**Calculated values of volume per atom and net spin moment per atom for crystals that contain iron**

Calculations with PBEsol in VASP were made for 8 crystals that contain iron, and the volume per atom and net spin moment per atom obtained from them are listed below.

```
crystal,volume per atom (Å³),net moment per atom (μB)
FePt6Si (P4/mmm),14.347,0.000
Fe6SnBi (P-6m2),14.031,1.792
FeCoNiPd (Pm),11.800,1.339
Fe7W (Im-3m),11.463,1.720
Fe6AgSn4 (R-3m),15.330,1.128
Fe5Co4Pd (P4/m),11.440,2.109
FeNi2Pt3 (P4/mmm),13.020,0.862
Fe5Co4Pt (P4/mmm),11.453,2.086
```

The largest net spin moment per atom in the table was that of Fe5Co4Pd, 2.109 μB, and the smallest was that of FePt6Si, 0.000 μB. Where the volume per atom was larger, the net spin moment per atom was mostly smaller. This did not hold for Fe6SnBi and FeCoNiPd. The volume per atom of Fe6SnBi was larger (14.031 Å³ against 11.800 Å³), while its net spin moment per atom was larger (1.792 μB against 1.339 μB). Averaged over the 3 crystals that contain cobalt, the net spin moment per atom came to 1.845 μB, against 1.100 μB for the remaining crystals.